Using VASP and the r2SCAN+rVV10 method, we computed the maximum atomic spin moment and gap between filled and empty levels for 7 point defects in crystals that contain sulfur, and the table gathers them in one place. The atomic positions and cell shapes come from an earlier relaxation with PBEsol, a different method from the one used for the values themselves.

| crystal | crystal structure | defect | max. spin moment of an atom (μB) | gap between filled and empty levels (eV) |
|---|---|---|---|---|
| MnS | R-3m | Sb-doped, cell of 28 atoms | 4.28 | 0.000 |
| MnSO4 | Cmcm | 12.5% N | 4.21 | 0.000 |
| NaCrS2 | R-3m | Cl-doped, −3% biaxial strain in the (0001) plane, cell of 28 atoms | 3.17 | 0.000 |
| KCrAs2S7 | C2 | Te-doped, cell of 33 atoms | 2.88 | 1.079 |
| PbS | rock salt | S-on-Pb antisite, cell of 32 atoms | 0.59 | 0.000 |
| Zn3SeS2 | R3 | In-doped, cell of 24 atoms | 0.26 | 0.000 |
| NbCu3S4 | P-43m | Nb vacancy, cell of 31 atoms | 0.12 | 0.000 |

Among these crystals, no consistent link between the gap between filled and empty levels and the maximum atomic spin moment stands out. Of all the crystals in the table, Sb-doped MnS has the largest maximum atomic spin moment, at 4.28 μB, and the Nb vacancy in NbCu3S4 has the smallest, at 0.12 μB.